Calculated net spin moments per atom in crystals that contain oxygen

Calculations with revPBE in GPAW gave net spin moments per atom for 12 crystals that contain oxygen. The table collects the results. The crystal structures had been relaxed beforehand with PBE. Unlike the other columns, the mean atomic mass follows directly from the formula.

```
crystal    structure  net moment per atom (μB)  mean atomic mass (u)
VBO3            R-3c                      0.40                 21.95
MgNiO2         P-3m1                      0.50                 28.75
Ti3NbO8         C2/m                      0.05                 30.37
HfTiV2O8        Cmm2                      0.17                 38.02
TiV2WO8         P2/m                      0.28                 38.47
HfTi2NbO8       C2/m                      0.07                 41.26
Sr2VO4        I4/mmm                      0.12                 41.45
CeVO4       I4_1/amd                      0.17                 42.51
VWO4              Pc                      0.17                 49.80
Sr2HfFeO6      Fm-3m                      0.20                 50.56
BiFeO3           R3c                      0.78                 62.56
TaOsBi2O8        I-4                      0.07                 76.43
```

The net spin moment per atom does not follow the mean atomic mass in any clear way here.